The table lists the density of states near the Fermi level, mean nearest-neighbour distance, density and formation energy of 11 crystals of space group Fm-3m. All values were calculated with r2SCAN in the unnamed plane-wave code.

| crystal | DOS within 0.2 eV of the Fermi level (states/eV per atom) | mean nearest-neighbour distance (Å) | density (g/cm³) | formation energy (eV/atom) |
|---|---|---|---|---|
| Zn2Ni6C | 0.2 | 2.010 | 8.714 | −0.183 |
| Ba2ZrTaO6 | 0.2 | 2.216 | 7.474 | −3.376 |
| Sr2CrMoO6 | 0.2 | 2.113 | 5.829 | −2.777 |
| Al7Ag | 0.3 | 2.836 | 3.820 | 0.022 |
| CuAu7 | 0.3 | 2.881 | 17.713 | 0.004 |
| Cu7Au | 0.3 | 2.593 | 10.812 | 0.004 |
| InAu6Sn | 0.3 | 2.980 | 15.705 | −0.031 |
| Ba2TaRuO6 | 0.3 | 2.175 | 8.133 | −2.747 |
| TaMo3 | 0.5 | 2.756 | 12.080 | −0.123 |
| AlRh7 | 0.9 | 2.683 | 11.360 | −0.285 |
| Lu2Sc6CN | 1.7 | 2.498 | 5.304 | −0.401 |

The mean nearest-neighbour distance and the formation energy tend to rise together. A larger mean nearest-neighbour distance usually goes with a higher formation energy. Ba2ZrTaO6 and Zn2Ni6C go against this trend. Ba2ZrTaO6 has the larger mean nearest-neighbour distance of the two, 2.216 Å against 2.010 Å. Yet its formation energy is lower: −3.376 eV/atom against −0.183 eV/atom.